### Calculated elastic constant C12 and elastic constant C13 of crystals that contain oxygen

Below are 20 crystals that contain oxygen. Their elastic constant C12 and elastic constant C13 come from calculations with PBEsol in VASP.

| crystal | C12 (GPa) | C13 (GPa) |
|---|---|---|
| MgZn4CdO6 (P3m1) | 107 | 101.10 |
| CaCO3 (R-3c) | 65 | 59.79 |
| Sr2InSbO6 (P4/mmm) | 79 | 69.39 |
| Sc2CuAgO4 (P-6m2) | 70 | 98.85 |
| Sc2TiBiO6 (R3) | 145 | 107.82 |
| SiO2 (rutile) | 201 | 184.74 |
| YInO3 (R32) | 137 | 110.97 |
| KYSn2O6 (P4/mmm) | 80 | 87.70 |
| Al2GaInO6 (P-3m1) | 176 | 127.33 |
| TeO2 (P4_32_12) | 43 | 21.16 |
| CaSnO2 (P4mm) | 74 | 19.47 |
| CuScO2 (R-3m) | 72 | 108.72 |
| SnO2 (P3_221) | 13 | 7.24 |
| TiO2 (P3_121) | 20 | 24.85 |
| Mg2HgO3 (I4/mmm) | 96 | 113.12 |
| Ga2O3 (R-3c) | 176 | 130.23 |
| Bi2TeO2 (I4/mmm) | 75 | 49.78 |
| MgZn4O5 (I-4m2) | 81 | 126.76 |
| NaLaZr2O6 (P4/mmm) | 66 | 105.73 |
| OsO2 (rutile) | 299 | 240.29 |

Crystals with a higher elastic constant C12 mostly have a higher elastic constant C13 as well. This is a trend, not a strict rule. An exception is Sr2InSbO6. Its elastic constant C12 is higher than that of NaLaZr2O6, at 79 GPa against 66 GPa. Its elastic constant C13 is lower, though, at 69.39 GPa against 105.73 GPa. In the table, the elastic constant C12 ranges from 13 GPa for SnO2 to 299 GPa for OsO2. So OsO2 has the highest elastic constant C12 and SnO2 the lowest elastic constant C12.